## Computed mean nearest-neighbour distance and density for a set of crystals that contain nickel

Using TPSS as implemented in VASP 6.6.1, we computed the mean nearest-neighbour distance and density of 9 crystals that contain nickel, and the table shows them side by side.

```
crystal	structure	mean nearest-neighbour distance (Å)	density (g/cm³)
CoNiIrMo	Pmmm	2.58	13.4
NiPdP	P-62m	2.34	8.7
Ni3Pt	Cu3Au type	2.56	13.0
NiS	NiAs type	2.37	5.7
Ti2Ni	antifluorite	2.51	5.3
CoNi2PtSi4	Pm	2.30	8.0
NiIr7	C2/m	2.69	20.9
FeNi3	Cu3Au type	2.48	9.0
NiRu5	P-6m2	2.59	11.9
```

No other crystal in the table reaches the mean nearest-neighbour distance of NiIr7, 2.69 Å, and none falls below that of CoNi2PtSi4, 2.30 Å. As a rule, though not without exceptions, the density is higher where the mean nearest-neighbour distance is larger. Ti2Ni and NiPdP do not fit the pattern. The mean nearest-neighbour distance of Ti2Ni, 2.51 Å, is larger than that of NiPdP, 2.34 Å, but its density is lower: 5.3 g/cm³ versus 8.7 g/cm³.